### Net spin moment per atom, density and mean nearest-neighbour distance across crystals of four elements

The table collects PBEsol results from the unnamed code for the net spin moment per atom, density and mean nearest-neighbour distance of 11 crystals of four elements. Only the mean atomic mass derives from the formula itself, not from the calculations.

| crystal | net moment per atom (μB) | density (g/cm³) | mean nearest-neighbour distance (Å) | mean atomic mass (u) |
|---|---|---|---|---|
| Ca2TiMn2O8 (C2/m) | 0.5 | 4.0 | 1.948 | 28 |
| ScMnBC (P4mm) | 0.3 | 4.8 | 1.840 | 31 |
| BaMoP2O8 (C2/m) | 0.2 | 4.1 | 1.678 | 35 |
| LaYCo2O6 (P-3m1) | 0.4 | 5.7 | 1.956 | 44 |
| TiAl5AgMo (P4/mmm) | 0.1 | 5.2 | 2.734 | 48 |
| AlCoNiCu (I-4m2) | 0.2 | 7.7 | 2.496 | 52 |
| SrMnOsO4 (I4mm) | 0.7 | 7.5 | 1.979 | 57 |
| Eu2Al5GaPt2 (Amm2) | 1.4 | 7.7 | 2.609 | 90 |
| InFe3Co2Ir2 (Pmmm) | 1.6 | 12.4 | 2.522 | 98 |
| Gd4BiSbS4 (P4/mmm) | 2.8 | 6.8 | 2.851 | 109 |
| Mg2CoIr5B2 (P4/mbm) | 0.2 | 14.4 | 2.279 | 109 |

The mean nearest-neighbour distance ranges from 1.678 Å for BaMoP2O8 to 2.851 Å for Gd4BiSbS4. Crystals with a larger mean nearest-neighbour distance tend to have a higher mean atomic mass as well, although the trend is not strict. Compared with Mg2CoIr5B2, TiAl5AgMo has a larger mean nearest-neighbour distance (2.734 Å against 2.279 Å) but a lower mean atomic mass (48 u against 109 u), contrary to the trend. AlCoNiCu and InFe3Co2Ir2 have nearly the same mean nearest-neighbour distance (2.496 Å and 2.522 Å), but their mean atomic mass differs clearly (52 u against 98 u).